Results for crystals that contain nitrogen: density and mean nearest-neighbour distance

We calculated the density and mean nearest-neighbour distance of 13 crystals that contain nitrogen with PBEsol, using the unnamed plane-wave code, and collected the results in this table. Whether every one of these crystals can be made is not something these calculations show. A few exist only on paper.

```
crystal         structure  density (g/cm³)  mean nearest-neighbour distance (Å)
ZrHf3N4            P4/mmm            12.32                               2.2465
Hf2SN2           P6_3/mmc             9.94                               2.2381
Sc2GaIn2N5            R3m             6.71                               2.2269
Sc4GaInN6            Cmmm             5.56                               2.1955
GaInAsN              Pmm2             6.11                               2.1740
Al2Ga4In2As5N3         Pm             5.43                               2.1385
ScIn3N4              P3m1             6.12                               2.1289
TiTaNbCN2              Pm             9.02                               2.0841
ScBN2                R-3m             4.24                               1.9681
HfGe5N4O6              Cm             6.38                               1.9211
Al5InN6              P3m1             4.11                               1.9075
CaSbCN                R3m             3.46                               1.7417
Al2InB2N5             R3m             4.55                               1.7151
```

In most cases, the crystals with a higher density also show a larger mean nearest-neighbour distance. TiTaNbCN2 and Sc4GaInN6 go against the trend. With 9.02 g/cm³ against 5.56 g/cm³, TiTaNbCN2 has the higher density, yet its mean nearest-neighbour distance of 2.0841 Å is smaller than the 2.1955 Å of Sc4GaInN6.